# Crystals that contain arsenic and their Debye temperature, formation energy and longitudinal speed of sound

We use MACE with MACE-MPA-0+D3(BJ) to calculate the Debye temperature, formation energy and longitudinal speed of sound of 13 crystals that contain arsenic. The table shows the results. We do not calculate the mean atomic mass. We take it from the formula of each crystal.

\begin{tabular}{lrrrr}
\hline
crystal & elastic Debye temperature (K) & formation energy (eV/atom) & longitudinal speed of sound (km/s) & mean atomic mass (u) \\
\hline
GaIn3Sb2As2 (P-4m2) & 205 & -0.1201 & 3.79 & 100.94 \\
GaIn4As5 (R3m) & 218 & -0.1911 & 3.98 & 90.36 \\
In6SbAs4P (Cm) & 217 & -0.1606 & 3.98 & 95.11 \\
GaIn4As5 (Imm2) & 222 & -0.1988 & 4.03 & 90.36 \\
Zn3In3AsP2Te3 (Cm) & 225 & -0.2844 & 4.10 & 88.36 \\
In4AsP3 (Amm2) & 257 & -0.1765 & 4.58 & 78.39 \\
AlGa3SbAs3 (R3m) & 284 & -0.2661 & 4.63 & 72.83 \\
ZnSnAsP (Cc) & 281 & -0.1618 & 4.76 & 72.50 \\
AlGa5As6 (C222) & 316 & -0.3379 & 4.99 & 68.76 \\
Al2AsP (R3m) & 421 & -0.4967 & 6.88 & 39.96 \\
Al3AsP2 (I-4m2) & 458 & -0.5317 & 7.32 & 36.30 \\
Al4AsP3 (P-43m) & 474 & -0.5425 & 7.53 & 34.47 \\
Al8AsP7 (Cm) & 497 & -0.5652 & 7.84 & 31.72 \\
\hline
\end{tabular}

As a rule, the table shows a lower Debye temperature for crystals whose mean atomic mass is higher. The trend breaks for AlGa3SbAs3 and ZnSnAsP. Although the mean atomic mass of AlGa3SbAs3 is higher (72.83 u, compared with 72.50 u for ZnSnAsP), the Debye temperature of AlGa3SbAs3 is higher (284 K, compared with 281 K). At 497 K, the Debye temperature of Al8AsP7 is the highest Debye temperature in the table. The lowest Debye temperature belongs to GaIn3Sb2As2, with 205 K.